The net spin moment per atom and band gap shown for these 6 crystals of the CdI2 type are calculated values, obtained with r2SCAN+rVV10 in the unnamed plane-wave code. All geometries had first been relaxed with rVV10, a different method from the one used here. The mean atomic mass column is read off the formula, not computed in the runs.

| crystal | net moment per atom (μB) | mean atomic mass (u) | band gap (eV) |
|---|---|---|---|
| CoCl2 | 1.00 | 43 | 1.5 |
| MnCl2 | 1.67 | 42 | 2.9 |
| VCl2 | 1.00 | 41 | 2.3 |
| TiCl2 | 0.66 | 40 | 0.0 |
| CrS2 | 0.72 | 39 | 0.0 |
| VS2 | 0.32 | 38 | 0.0 |

Sorting the table by band gap reveals a broad trend: crystals with a larger band gap mostly have a larger net spin moment per atom too.